Crystals of three elements: calculated mean nearest-neighbour distance, density, minimum direct gap and formation energy

This table collects calculated mean nearest-neighbour distance, density, minimum direct gap and formation energy for 10 crystals of three elements, obtained with PBE+D3(BJ) in GPAW.

```
crystal          mean nearest-neighbour distance (Å)  density (g/cm³)  minimum direct gap (eV)  formation energy (eV/atom)
Na2SO4 (Fddd)                                 1.7358             2.68                      5.2                     −1.8868
MgTiO3 (P4mm)                                 1.8829             3.20                      3.2                     −2.7460
TiSnF8 (Cmmm)                                 1.8893             4.03                      3.7                     −2.8279
Si6GeC5 (P31m)                                1.9372             3.54                      1.5                     −0.0220
Zn3In2O6 (P3m1)                               2.0135             6.08                      0.6                     −1.4469
Zn2SeS (P6_3mc)                               2.3590             4.79                      1.5                     −0.7575
W4SeS7 (Cm)                                   2.4169             8.12                      1.4                     −0.9126
VSbBr8 (P2)                                   2.4832             4.41                      0.2                     −0.8623
In4Se3S (C2/m)                                2.6082             5.31                      0.5                     −0.5134
ZrTiI8 (P2)                                   2.7179             5.03                      1.1                     −1.1721
```

The minimum direct gap ranges from 0.2 eV for VSbBr8 to 5.2 eV for Na2SO4. In general, the minimum direct gap is smaller where the mean nearest-neighbour distance is larger.

W4SeS7 has a larger mean nearest-neighbour distance than Zn3In2O6, 2.4169 Å against 2.0135 Å. Its minimum direct gap is nevertheless larger, 1.4 eV against 0.6 eV. The tendency likewise fails for ZrTiI8 and VSbBr8. With 2.7179 Å, ZrTiI8 exceeds VSbBr8 (2.4832 Å) in mean nearest-neighbour distance, yet the minimum direct gap of ZrTiI8 (1.1 eV) is larger than that of VSbBr8 (0.2 eV). Averaged over the 3 crystals that contain oxygen, the minimum direct gap is 3.0 eV. The remaining crystals average 1.4 eV.